### Table of lattice parameter a, density and density of states near the Fermi level for crystals of the Cu3Au type

Listed here are the lattice parameter a, density and density of states near the Fermi level of 8 crystals of the Cu3Au type. Each value was computed with rSCAN in VASP 6.6.1.

| crystal | a (Å) | density (g/cm³) | DOS within 0.2 eV of the Fermi level (states/eV per atom) |
|---|---|---|---|
| Mg3Sb | 4.47 | 3.6 | 0.4 |
| Ag3Sb | 4.25 | 9.6 | 0.3 |
| Mg3P | 4.20 | 2.3 | 0.4 |
| YPt3 | 4.10 | 16.3 | 0.6 |
| FePt3 | 3.89 | 18.1 | 0.8 |
| Ni3Pt | 3.62 | 13.0 | 1.3 |
| TaCo3 | 3.60 | 12.7 | 0.7 |
| FeCo3 | 3.53 | 8.8 | 0.6 |

Most pairs of crystals follow one pattern. The one with the higher density of states near the Fermi level also has the higher density. Not every pair fits. For Mg3Sb the density of states near the Fermi level is 0.4 states/eV per atom, for Ag3Sb it is 0.3 states/eV per atom, so Mg3Sb has the higher density of states near the Fermi level. Its density, 3.6 g/cm³, is still lower than that of Ag3Sb, 9.6 g/cm³. Of these crystals, FePt3 has the highest density, at 18.1 g/cm³. Mg3P has the lowest density, at 2.3 g/cm³. Crystals that contain platinum, 3 of them, have a mean density of 15.8 g/cm³. The remaining ones have a mean of 7.4 g/cm³.